Listed here are the minimum optical phonon frequency and lattice parameter a of 10 crystals of space group P6_422. Each value was computed with MACE-MPA-0 in MACE.

| crystal | min. optical phonon at Γ (cm⁻¹) | a (Å) |
|---|---|---|
| MoPb2 | 41.1 | 5.543 |
| MgTe | 34.7 | 4.432 |
| WSn2 | 51.0 | 5.187 |
| CdTe | 25.4 | 4.565 |
| CrSn2 | 29.9 | 5.476 |
| VGa2 | 60.6 | 4.855 |
| MoSn2 | 66.3 | 5.264 |
| BSbO4 | -145.6 | 5.158 |
| HgTe | -33.1 | 4.570 |
| ZnTe | 45.0 | 4.329 |

No clear link between minimum optical phonon frequency and lattice parameter a appears in these data. MoSn2 has the highest minimum optical phonon frequency in the table, 66.3 cm⁻¹. BSbO4 has the lowest minimum optical phonon frequency, -145.6 cm⁻¹. The minimum optical phonon frequency shows no steady trend along CrSn2 29.9 cm⁻¹, MoSn2 66.3 cm⁻¹, WSn2 51.0 cm⁻¹, where one element moves down its group. The phonon table gives imaginary frequencies with a minus sign. A structure with such a frequency is not stable in this form.